### Calculated gap between filled and empty levels and maximum atomic spin moment for point defects in crystals that contain yttrium

For this exercise we calculated the gap between filled and empty levels and maximum atomic spin moment of 7 point defects in crystals that contain yttrium with PBE0, using the unnamed code, and collected the results in the table. We did not relax the structures again, since they had already been relaxed with PBEsol.

| crystal | crystal structure | defect | gap between filled and empty levels (eV) | max. spin moment of an atom (μB) |
|---|---|---|---|---|
| LaLuY2O6 | Pm | Hf-doped, cell of 30 atoms | 1.6 | 0.06 |
| YSc2InO6 | R3 | In interstitial, cell of 41 atoms | 2.0 | 0.08 |
| YNbO4 | P2/c | Y interstitial, cell of 25 atoms | 1.1 | 0.33 |
| Y2TaNbO8 | C2 | far pair of N dopants, cell of 24 atoms | 2.6 | 0.59 |
| Y2Sc4O9 | R3 | 11.1% N | 3.3 | 0.66 |
| Cs2YAgBr6 | Fm-3m | H interstitial, cell of 31 atoms | 4.6 | 0.78 |
| Y2SiGeO7 | Cm | Si vacancy, cell of 54 atoms | 3.8 | 1.06 |

The maximum atomic spin moment ranges from 0.06 μB for Hf-doped LaLuY2O6 to 1.06 μB for the Si vacancy in Y2SiGeO7. Crystals with a larger maximum atomic spin moment mostly have a larger gap between filled and empty levels as well, although this is a tendency rather than a strict rule. Compare the Y interstitial in YNbO4 with Hf-doped LaLuY2O6. Although the Y interstitial in YNbO4 has the larger maximum atomic spin moment of the two (0.33 μB against 0.06 μB), its gap between filled and empty levels of 1.1 eV is smaller than the 1.6 eV of Hf-doped LaLuY2O6.